# Results for crystals with the rock-salt structure: mean nearest-neighbour distance, density and bulk modulus

The table lists the mean nearest-neighbour distance, density and bulk modulus of 8 crystals with the rock-salt structure, all calculated with PBEsol in VASP 6.6.1.

```
crystal  mean nearest-neighbour distance (Å)  density (g/cm³)  bulk modulus (GPa)
YO                                    2.3788            6.470                 157
PtSi                                  2.4995           11.866                 185
AlTe                                  2.8959            5.285                  60
CuH                                   1.9139            7.645                 154
SiSn                                  2.7905            5.609                  75
CsCl                                  3.4502            3.404                  15
CrC                                   2.0187            6.460                 267
InC                                   2.3834            7.777                 142
```

As the mean nearest-neighbour distance grows, the bulk modulus tends to fall, though not in every case. An exception appears between PtSi (mean nearest-neighbour distance 2.4995 Å, bulk modulus 185 GPa) and CuH (mean nearest-neighbour distance 1.9139 Å, bulk modulus 154 GPa). The mean nearest-neighbour distance is larger for PtSi, but its bulk modulus is higher.